The following table contains the calculated maximum zone-centre phonon frequency without LO shift and formation energy for 10 crystals of three elements. All values were obtained with PBEsol in GPAW.

| crystal | max. phonon at Γ, no LO shift (cm⁻¹) | formation energy (eV/atom) |
|---|---|---|
| ScAl3O6 (R3) | 708.96 | -3.16 |
| AlInO3 (R3m) | 648.03 | -2.31 |
| ZnSiO3 (R32) | 790.68 | -2.11 |
| Mg2SnS3 (P-3m1) | 344.28 | -1.10 |
| TaWN2 (P-6m2) | 565.60 | -0.79 |
| V2GeC (C2/m) | 734.82 | -0.48 |
| Sn2SeS (P4/mmm) | 94.89 | -0.44 |
| TiTaGe2 (R-3m) | 286.02 | -0.26 |
| HfSnTe4 (I-4) | 191.16 | -0.19 |
| AlCu2Ag (P4mm) | 276.84 | -0.08 |

Crystals with a higher formation energy generally had a lower maximum zone-centre phonon frequency without LO shift, although the trend was not strict. An exception was ZnSiO3, whose formation energy of -2.11 eV/atom exceeded the -3.16 eV/atom of ScAl3O6, while its maximum zone-centre phonon frequency without LO shift of 790.68 cm⁻¹ was higher than the 708.96 cm⁻¹ of ScAl3O6.

The formation energy was highest for AlCu2Ag (-0.08 eV/atom) and lowest for ScAl3O6 (-3.16 eV/atom). Averaged over the 3 crystals that contain oxygen, the formation energy was -2.53 eV/atom, whereas the average over the rest was -0.48 eV/atom.